The table lists the density and volume per atom of 14 crystals that contain silicon, calculated with PBE in VASP. Unlike the other columns, the mean atomic mass was derived from the formula.

```
crystal    structure  mean atomic mass (u)  density (g/cm³)  volume per atom (Å³)
WSi        rock salt                   106             11.1                  15.9
PdW2Si5           P1                    77              9.1                  14.1
TaSiO4        P6/mmm                    46              5.4                  14.1
CsSi4Sb2        Fmmm                    70              4.1                  28.5
Si5Ge2          C2/m                    41              3.9                  17.3
Ga6Si          Pm-3m                    64              3.4                  31.0
Cs3Si     Cu3Au type                   107              3.3                  53.9
SiC2            R-3m                    17              3.2                   8.9
Si7Ge           R-3m                    34              2.7                  20.8
Al2SiF2       I4/mmm                    24              2.4                  16.7
Ca3Si2N        P-4m2                    32              2.4                  22.4
Al2CdSi2      P6/mmm                    45              2.3                  31.6
SiF2           P-6m2                    22              2.3                  16.2
BeSi           I-4m2                    19              2.1                  14.9
```

The density ranges from 2.1 g/cm³ for BeSi to 11.1 g/cm³ for WSi. The density tends to increase with the mean atomic mass: crystals whose mean atomic mass is higher mostly have a higher density. An exception is Al2CdSi2: its mean atomic mass is higher than that of SiC2 (45 u against 17 u), yet its density is lower (2.3 g/cm³ against 3.2 g/cm³). The volume per atom is 31.6 Å³ for Al2CdSi2 and 8.9 Å³ for SiC2. This difference outweighs the higher mean atomic mass of Al2CdSi2, which is therefore the less dense of the two. With mean atomic mass values of 106 u and 107 u, WSi and Cs3Si are nearly identical in this respect, yet their density values, 11.1 g/cm³ and 3.3 g/cm³, differ clearly.